The table below gives the maximum atomic spin moment and maximum gap near the Fermi level of 6 hydrogen-doped crystals that contain oxygen, all calculated with HSE06 in VASP. Structural relaxation had been carried out earlier with r2SCAN.

\begin{tabular}{lrrrr}
\hline
crystal & crystal structure & defect & max. spin moment of an atom (μB) & max. gap near the Fermi level (eV) \\
\hline
BeO & wurtzite & H-doped, cell of 72 atoms & 0.1 & 5.848 \\
HfO2 & Pca2\_1 & H-doped, cell of 24 atoms & 0.2 & 3.918 \\
Li2O & antifluorite & H-doped, cell of 48 atoms & 0.0 & 6.277 \\
SrTiO3 & I4/mcm & H-doped, cell of 40 atoms & 0.4 & 2.295 \\
La2O3 & P-3m1 & H-doped, cell of 45 atoms & 0.0 & 4.762 \\
GeNi2O4 & spinel & H-doped, cell of 28 atoms & 1.7 & 2.095 \\
\hline
\end{tabular}

On the whole, the maximum gap near the Fermi level is smaller where the maximum atomic spin moment is larger. The tendency does not hold for H-doped BeO and H-doped La2O3. With a maximum atomic spin moment of 0.1 μB, H-doped BeO exceeds H-doped La2O3 (0.0 μB), while its maximum gap near the Fermi level of 5.848 eV is larger than the 4.762 eV of H-doped La2O3.